Listed here are 8 crystals that contain nickel with their volume per atom and density. The values come from calculations with PET-OMat-S, run in UPET 0.3.1. Unlike the other columns, the mean atomic mass requires no calculation beyond the formula.

\begin{tabular}{lrrrr}
\hline
crystal & structure & volume per atom (Å³) & mean atomic mass (u) & density (g/cm³) \\
\hline
Nb3NiSe6 & P6\_322 & 19.9 & 81.1 & 6.78 \\
In2NiO4 & I4/mmm & 11.9 & 50.3 & 7.03 \\
NiPdTe2Se2 & P2 & 22.0 & 96.4 & 7.27 \\
MnNi & P4/mmm & 12.4 & 56.8 & 7.64 \\
ZrZnNi4 & F-43m & 12.9 & 65.2 & 8.39 \\
NiSn & NiAs type & 17.4 & 88.7 & 8.44 \\
Lu2NiO4 & I4/mmm & 11.7 & 67.5 & 9.62 \\
NiPd2PtGe2 & P-6m2 & 14.8 & 102.0 & 11.48 \\
\hline
\end{tabular}

The volume per atom and the mean atomic mass mostly rise together in this table. Nb3NiSe6 runs against this tendency: its volume per atom of 19.9 Å³ is larger than that of NiPd2PtGe2 (14.8 Å³), yet its mean atomic mass, 81.1 u, is lower than the 102.0 u of NiPd2PtGe2. NiPdTe2Se2 shows the largest volume per atom in the table (22.0 Å³), while Lu2NiO4 shows the smallest (11.7 Å³).